Calculated maximum atomic spin moment and density of states near the Fermi level of point defects in crystals that contain germanium

This step of the workflow collects the maximum atomic spin moment and density of states near the Fermi level of 13 point defects in crystals that contain germanium, each calculated with r2SCAN using the unnamed code.

| crystal | crystal structure | defect | max. spin moment of an atom (μB) | DOS within 0.4 eV of the Fermi level (states/eV per atom) |
|---|---|---|---|---|
| MnAlGe | P4/nmm | Sb-doped, cell of 24 atoms | 2.98 | 0.35 |
| FeCo2Ge | Heusler | Sb-doped, cell of 32 atoms | 3.18 | 0.31 |
| MnGaGe | P4/nmm | As-doped, cell of 24 atoms | 3.42 | 0.44 |
| Fe6Ge2B | P-62m | Sb-doped, cell of 27 atoms | 2.56 | 0.46 |
| MnCo2Ge | Heusler | Cu-doped, cell of 32 atoms | 3.34 | 0.39 |
| Fe3Ge | P6_3/mmc | 8.33% Ni | 2.75 | 0.57 |
| Ni8Ge | I4/mmm | Cu-doped, cell of 27 atoms | 0.59 | 1.03 |
| Ti4Co7Ge6 | Im-3m | 14.3% Au | 1.15 | 0.60 |
| Co9Ge4B2 | I-42m | O interstitial, cell of 31 atoms | 1.31 | 0.49 |
| ScFeGe | P-62m | Mo-doped, cell of 27 atoms | 2.93 | 0.54 |
| FeGe2 | I4/mcm | Sn-doped, cell of 24 atoms | 2.16 | 0.40 |
| NbNiGe2 | P4/nmm | Ge vacancy (4-fold site), cell of 31 atoms | 0.34 | 0.54 |
| GaFe3Ge2 | P6/mmm | Fe vacancy, cell of 35 atoms | 2.38 | 0.46 |

As a general tendency, the density of states near the Fermi level and the maximum atomic spin moment move in opposite directions: crystals whose density of states near the Fermi level is higher usually have a smaller maximum atomic spin moment. Sn-doped FeGe2 and Mo-doped ScFeGe are one counterexample. The density of states near the Fermi level of Mo-doped ScFeGe (0.54 states/eV per atom) is higher than that of Sn-doped FeGe2 (0.40 states/eV per atom), but the maximum atomic spin moment of Mo-doped ScFeGe (2.93 μB) is larger than that of Sn-doped FeGe2 (2.16 μB).

Looking at the maximum atomic spin moment column, As-doped MnGaGe comes out on top with 3.42 μB and the Ge vacancy in NbNiGe2 at the bottom with 0.34 μB. Among the crystals, 3 contain manganese. Their mean maximum atomic spin moment is 3.25 μB, compared with 1.94 μB for the remaining ones.